The following table collects maximum atomic spin moment, mean nearest-neighbour distance and formation energy for 9 crystals that contain praseodymium. These are calculated values, obtained with PBEsol using VASP. We should keep in mind that the mean atomic mass is taken from the formula. It is not a calculated result.

| crystal | max. spin moment of an atom (μB) | mean nearest-neighbour distance (Å) | mean atomic mass (u) | formation energy (eV/atom) |
|---|---|---|---|---|
| PrSbTe (P4/nmm) | 1.88 | 3.12 | 130.09 | -1.17 |
| Pr3BePS4 (P-43m) | 1.92 | 2.41 | 65.66 | -1.51 |
| Pr2Au2Sn (P4/mbm) | 2.01 | 2.93 | 158.89 | -0.76 |
| Pr2TiMnO6 (Fm-3m) | 2.10 | 2.05 | 48.06 | -2.95 |
| Pr2TiZnO6 (Fm-3m) | 1.91 | 2.08 | 49.11 | -2.84 |
| Pr2TiCdO6 (Fm-3m) | 1.95 | 2.11 | 53.81 | -2.57 |
| PrOs4P12 (Im-3) | 1.75 | 2.37 | 74.91 | -0.69 |
| PrTaTe (P4/nmm) | 1.95 | 2.95 | 149.82 | -0.50 |
| Li2PrAl2 (P4/nmm) | 2.02 | 2.76 | 41.75 | -0.02 |

Among the crystals in the table, Li2PrAl2 has the highest formation energy (-0.02 eV/atom), and Pr2TiMnO6 has the lowest formation energy (-2.95 eV/atom). There is a tendency in the table for the formation energy to be higher where the mean nearest-neighbour distance is larger. An exception is PrSbTe. Its mean nearest-neighbour distance (3.12 Å) is larger than that of Li2PrAl2 (2.76 Å), while its formation energy (-1.17 eV/atom) is lower than that of Li2PrAl2 (-0.02 eV/atom). On average, the formation energy is -2.79 eV/atom for the 3 crystals that contain oxygen and -0.78 eV/atom for the rest. Whether all of these crystals can be made is a question that calculations of this kind leave open, and some of them exist only on paper.